Crystals that contain arsenic: minimum direct gap and static permittivity

The table below lists 12 crystals that contain arsenic. For each crystal it gives the minimum direct gap and static permittivity. All values were calculated with PBEsol in VASP.

```
crystal    structure  minimum direct gap (eV)  static relative permittivity
CsCdAs3O6         R3                      2.6                           8.7
GaAsS4           I-4                      2.0                           9.8
Mg4AsBr5       P-62m                      1.9                          11.1
Al4As3P        I-42m                      1.3                          11.3
Al6As5P           Pm                      1.3                          11.4
Na3AsS3          R3c                      2.3                          12.1
Al2GaAs2P         Cm                      1.5                          12.2
BaBiAsO6        P312                      1.8                          12.5
AlGaAsP         Pmm2                      1.3                          12.5
Al5Sb4As         I-4                      1.5                          13.1
Ca2AsBr         R-3m                      1.5                          13.7
Ta2SbAsO8         P1                      2.5                          22.8
```

Let us start with the static permittivity. Ta2SbAsO8 has the highest static permittivity in the table, at 22.8. CsCdAs3O6 has the lowest, at 8.7. The static permittivity and the minimum direct gap do not follow each other in any clear way. Knowing one does not tell you the other in this table. Compare Na3AsS3 and Al2GaAs2P. Their static permittivity is almost the same, 12.1 and 12.2. Their minimum direct gap is clearly different, 2.3 eV and 1.5 eV.